Band gaps in a set of crystals that contain phosphorus

For this part of the report we calculated the band gaps of 7 crystals that contain phosphorus using revPBE+D3(BJ) in VASP 6.6.1, and the results are collected in the table. The structures we used were relaxed beforehand with a different method, PBEsol. The mean atomic mass in the table is not a calculated result, since it follows directly from the formula.

\begin{tabular}{lrr}
\hline
crystal & band gap (eV) & mean atomic mass (u) \\
\hline
AlGa2InP4 (C2) & 1.7 & 50.6 \\
Al5As3P2 (Cm) & 1.5 & 42.2 \\
B7PN6 (I-4m2) & 0.0 & 13.6 \\
In3Sb2P (Imm2) & 0.0 & 103.2 \\
GaInP2 (P3m1) & 0.8 & 61.6 \\
AlIn3P4 (I-42m) & 1.4 & 61.9 \\
AlGa3P4 (I-42m) & 1.7 & 45.0 \\
\hline
\end{tabular}

We looked for a link between the band gap and the mean atomic mass, but in this table there is no clear one. With revPBE+D3(BJ), calculated band gaps tend to come out smaller than the measured values.